This table holds Young's modulus and formation energy of 6 crystals of two elements. None of it is measured. I calculated everything with r2SCAN+rVV10 in the unnamed code.

```
crystal            Young's modulus (GPa)  formation energy (eV/atom)
CO2 (Cmce)                          15.0                     −1.3992
CO2 (P4_2/mnm)                      14.0                     −1.3985
CdI2 (R-3m)                         24.3                     −0.9801
In2S3 (R-3c)                        76.0                     −0.8334
GeS (Pnma)                          54.8                     −0.3357
MoTe2 (CdI2 type)                   58.2                     −0.1161
```

The formation energy is highest for MoTe2, with −0.1161 eV/atom, and lowest for CO2 (Cmce), with −1.3992 eV/atom. The Young's modulus and the formation energy tend to rise together in this table. Compare CO2 (Cmce) and CO2 (P4_2/mnm). The Young's modulus of CO2 (Cmce) is higher (15.0 GPa against 14.0 GPa), but its formation energy, −1.3992 eV/atom, is lower than that of CO2 (P4_2/mnm), −1.3985 eV/atom.